**Sheets that contain cadmium: minimum direct gap, energy above the bulk and electron affinity**

The minimum direct gap, energy above the bulk and electron affinity tabulated here were calculated for 12 sheets that contain cadmium. The calculations used rev-vdW-DF2 and were run in Quantum ESPRESSO 7.5.

| crystal | form | minimum direct gap (eV) | energy above the bulk (J/m²) | electron affinity (eV) |
|---|---|---|---|---|
| CdPbBr4 | single layer | 3.280 | 0.18 | 4.1 |
| Cd3Br4Cl2 | single layer | 3.334 | 0.19 | 4.2 |
| CdSiCl6 | single layer | 3.755 | 0.19 | 4.0 |
| CdCl2 | single layer | 3.794 | 0.19 | 4.3 |
| CdSnCl4 | 2 layers | 3.285 | 0.20 | 4.1 |
| CdI2 | 3 layers | 2.386 | 0.22 | 4.2 |
| CdSnP2S6 | 3 layers | 1.598 | 0.27 | 4.3 |
| CdPSe3 | 2 layers | 1.378 | 0.28 | 4.7 |
| CdPTe3 | single layer | 0.717 | 0.29 | 4.6 |
| CdPb3O4 | 2 layers | 1.564 | 0.32 | 2.9 |
| CdMoTeO6 | 2 layers | 3.129 | 0.46 | 5.2 |
| CdH2O2 | 4 layers | 1.797 | 0.50 | 2.7 |

- As a rule, though not without exceptions, the crystals with a higher energy above the bulk are those with a smaller minimum direct gap.
- CdMoTeO6 and CdSnP2S6 illustrate an exception: the energy above the bulk of CdMoTeO6 (0.46 J/m²) is higher than that of CdSnP2S6 (0.27 J/m²), but the minimum direct gap of CdMoTeO6 (3.129 eV) is larger than that of CdSnP2S6 (1.598 eV).
- Likewise, CdH2O2 has a higher energy above the bulk than CdPSe3 (0.50 J/m² and 0.28 J/m² respectively), whereas its minimum direct gap, at 1.797 eV, is larger than that of CdPSe3, at 1.378 eV.
- Among the crystals that contain oxygen, 3 in all, the mean energy above the bulk comes to 0.43 J/m², whereas the other entries give a mean of 0.22 J/m².